We start with a table of 8 crystals with the fluorite structure. Its columns show the lattice parameter a, formation energy and band gap, each calculated with VASP at the LAK level.

| crystal | a (Å) | formation energy (eV/atom) | band gap (eV) |
|---|---|---|---|
| HfO2 | 5.0720 | -3.854 | 4.479 |
| ZrO2 | 5.1367 | -3.762 | 3.898 |
| BaBr2 | 7.7762 | -2.707 | 5.050 |
| CaBr2 | 7.1697 | -2.368 | 4.423 |
| SnO2 | 5.1030 | -1.705 | 1.005 |
| SbO2 | 5.2723 | -1.080 | 0.000 |
| CdBr2 | 7.0447 | -1.000 | 1.075 |
| PdSi2 | 5.8159 | 0.073 | 0.000 |

Of the crystals in the table, PdSi2 has the highest formation energy, at 0.073 eV/atom, and HfO2 has the lowest, at -3.854 eV/atom. The formation energy and the band gap tend to move in opposite directions in this table, although not without exception. Not every pair follows this. The band gap of BaBr2 (5.050 eV) is larger than that of HfO2 (4.479 eV), even though BaBr2 has a higher formation energy, -2.707 eV/atom against -3.854 eV/atom.